## Results for films with (10-10) faces that contain antimony: mean nearest-neighbour distance and band gap

We calculate mean nearest-neighbour distance and band gap for 10 films with (10-10) faces that contain antimony with r2SCAN, running the unnamed code, and list the results below.

\begin{tabular}{lrrrr}
\hline
crystal & crystal structure & film & mean nearest-neighbour distance (Å) & band gap (eV) \\
\hline
Al3In3Sb2AsP3(10-10) & P31m & 18.9 Å & 2.50 & 0.69 \\
CuAuSnSb(10-10) & – & 7 Å, Sb at the surface & 2.61 & 0.00 \\
Cs3K2AgSb2(10-10) & R-3m & 8.9 Å & 3.24 & 0.00 \\
Al2Ga2In2Sb3As3(10-10) & – & 7 Å, Sb at the surface & 2.53 & 0.44 \\
Al3In3SbAs3P2(10-10) & P31m & 12.4 Å & 2.46 & 1.48 \\
Ca3Ag3SbAs2(10-10) & P-62m & 6.2 Å & 2.75 & 0.00 \\
Al2Ga3InSb6(10-10) & P31m & 13.1 Å & 2.66 & 1.02 \\
In6SbAs2P3(10-10) & P31m & 6.5 Å & 2.57 & 1.18 \\
Zr6ZnSb2(10-10) & P-62m & 6.6 Å & 2.82 & 0.00 \\
In6SbAs3P2(10-10) & P31m & 19.3 Å & 2.60 & 0.88 \\
\hline
\end{tabular}

Among these crystals, Cs3K2AgSb2(10-10) shows the largest mean nearest-neighbour distance (3.24 Å), while Al3In3SbAs3P2(10-10) shows the smallest (2.46 Å). We see a general tendency for a larger mean nearest-neighbour distance to go with a smaller band gap. Al2Ga3InSb6(10-10) and Al2Ga2In2Sb3As3(10-10) do not fit the tendency. With the larger mean nearest-neighbour distance (2.66 Å against 2.53 Å), Al2Ga3InSb6(10-10) still has the larger band gap (1.02 eV against 0.44 eV). The mean nearest-neighbour distance hardly separates CuAuSnSb(10-10) (2.61 Å) from In6SbAs3P2(10-10) (2.60 Å). The band gap does, with 0.00 eV against 0.88 eV.